Crystals that contain titanium: Fermi velocity and density of states near the Fermi level

Using PBE+SOC in GPAW 26.7.0, Fermi velocity and density of states near the Fermi level were calculated for 12 crystals that contain titanium, and the table gives the results. All structures come from an earlier relaxation with PBEsol, a different method. The mean atomic mass is not a result of the calculations but follows directly from the formula.

```
crystal	structure	mean Fermi velocity (×10⁵ m/s)	mean atomic mass (u)	DOS within 0.2 eV of the Fermi level (states/eV per atom)
TiSnC2	R-3m	5.0	47.6	0.205
TiAl3	I4/mmm	4.7	32.2	0.432
Ti2SiGe	Pmmm	3.9	49.1	0.576
TiCu	P4/nmm	3.9	55.7	0.603
TiRu2W	P4/mmm	4.4	108.5	0.728
TiNbRu2	P4/mmm	3.4	85.7	0.754
TiRu2Mo	P4/mmm	4.3	86.5	0.755
TiTaRu2	P4/mmm	3.4	107.7	0.768
Ti2CdSi	Pmmm	2.4	59.1	0.904
TiTaMo2	Heusler	4.9	105.2	1.139
TiTa	P-3m1	2.8	114.4	1.417
Ti2W	I4/mmm	2.6	93.2	1.657
```

At the top of the range, Ti2W reaches a density of states near the Fermi level of 1.657 states/eV per atom. At the bottom stands TiSnC2 with 0.205 states/eV per atom. Crystals with a higher mean atomic mass mostly have a higher density of states near the Fermi level as well, though not without exceptions. Against the trend, the density of states near the Fermi level of TiRu2W (0.728 states/eV per atom) is lower than that of Ti2CdSi (0.904 states/eV per atom), even though the mean atomic mass of TiRu2W is higher, 108.5 u against 59.1 u. Comparing TiTaRu2 with Ti2W gives a further exception: the mean atomic mass is higher for TiTaRu2 (107.7 u) than for Ti2W (93.2 u), but the density of states near the Fermi level is lower for TiTaRu2 (0.768 states/eV per atom) than for Ti2W (1.657 states/eV per atom). The 3 crystals that contain tantalum have a mean density of states near the Fermi level of 1.108 states/eV per atom, the others one of 0.735 states/eV per atom.